Computed volume per atom and density of states near the Fermi level for a set of crystals that contain vanadium

Listed below are 8 crystals that contain vanadium together with their volume per atom and density of states near the Fermi level, as calculated with PBE in VASP 6.6.1.

| crystal | volume per atom (Å³) | DOS within 0.2 eV of the Fermi level (states/eV per atom) |
|---|---|---|
| NbV2In (Ama2) | 16.722 | 1.30 |
| ZrVMo2Si4 (Pmm2) | 15.413 | 0.60 |
| TiVO4 (I-4m2) | 11.351 | 0.55 |
| Ti2TaVSi4 (Pmmm) | 14.590 | 0.55 |
| TiVWN3 (P3m1) | 9.547 | 0.51 |
| NbVN (P3m1) | 12.252 | 0.50 |
| LiVC2O6 (R32) | 10.071 | 0.47 |
| SrVO3 (cubic perovskite) | 11.547 | 0.34 |

On the whole, the density of states near the Fermi level is higher in crystals whose volume per atom is larger, although not in every case. A counterexample is provided by SrVO3 and TiVWN3. With a volume per atom of 11.547 Å³, SrVO3 lies above TiVWN3 at 9.547 Å³, but its density of states near the Fermi level, at 0.34 states/eV per atom, is lower than the 0.51 states/eV per atom found for TiVWN3. The density of states near the Fermi level spans a range from 0.34 states/eV per atom for SrVO3 to 1.30 states/eV per atom for NbV2In. One should expect the volumes from PBE to be slightly larger than measured ones. The densities are then slightly too low.